Calculated band gap, shear modulus and longitudinal speed of sound of crystals of 5 elements

For 6 crystals of 5 elements, the band gap, shear modulus and longitudinal speed of sound were calculated with PBE using VASP. The results are collected in the following table.

| crystal | band gap (eV) | shear modulus (GPa) | longitudinal speed of sound (km/s) |
|---|---|---|---|
| Na2AlInSi4O12 (C2) | 4.209 | 60.67 | 7.160 |
| CsRbNa4B2O6 (Pmm2) | 3.051 | 20.64 | 4.619 |
| YScAlInN4 (P2/m) | 1.506 | 99.59 | 7.385 |
| Sc2TaNbN4O2 (Amm2) | 1.289 | 36.13 | 6.564 |
| Al3InSbAs2P (Pmm2) | 0.814 | 34.29 | 5.139 |
| Al2Ga3InP3N3 (P31m) | 0.000 | 54.49 | 6.370 |

In general, the longitudinal speed of sound is higher where the shear modulus is higher, with some exceptions. Not every pair follows the trend, however. Al2Ga3InP3N3 has a higher shear modulus than Sc2TaNbN4O2, with 54.49 GPa compared with 36.13 GPa, but its longitudinal speed of sound of 6.370 km/s is lower than the 6.564 km/s of Sc2TaNbN4O2. Among the crystals in the table, 3 contain nitrogen. Their mean longitudinal speed of sound is 6.773 km/s, while that of the rest is 5.639 km/s. No crystal in the table exceeds the longitudinal speed of sound of YScAlInN4, which is 7.385 km/s, and none falls below that of CsRbNa4B2O6, which is 4.619 km/s.